### Calculated minimum direct gaps of crystals of three elements

For 7 crystals of three elements we have calculated the minimum direct gaps with HSEsol, using VASP, and the results are collected in the following table. The geometry of each crystal comes from an earlier relaxation with r2SCAN, which is a different method from the one used here. Unlike the other columns, the mean atomic mass is not calculated but follows from the formula alone.

```
crystal,structure,mean atomic mass (u),minimum direct gap (eV)
MgSc2C2,P-6m2,28,0.694
MoSO6,P4/mbm,28,0.801
Sc5InN6,Cmmm,35,1.497
ScInO3,R3c,42,4.303
Ta3VO10,Amm2,54,3.368
Zn3SeS2,P6_3mc,57,2.652
BiBrO,Pnma,102,3.754
```

As a broad tendency, the crystals with the higher mean atomic mass are also those with the larger minimum direct gap, but the tendency admits exceptions. The tendency does not hold for Zn3SeS2 and ScInO3. Here the crystal with the higher mean atomic mass, Zn3SeS2 (57 u against 42 u), has the smaller minimum direct gap: 2.652 eV against 4.303 eV. Of all the crystals in the table, ScInO3 has the largest minimum direct gap, 4.303 eV, and MgSc2C2 the smallest, 0.694 eV.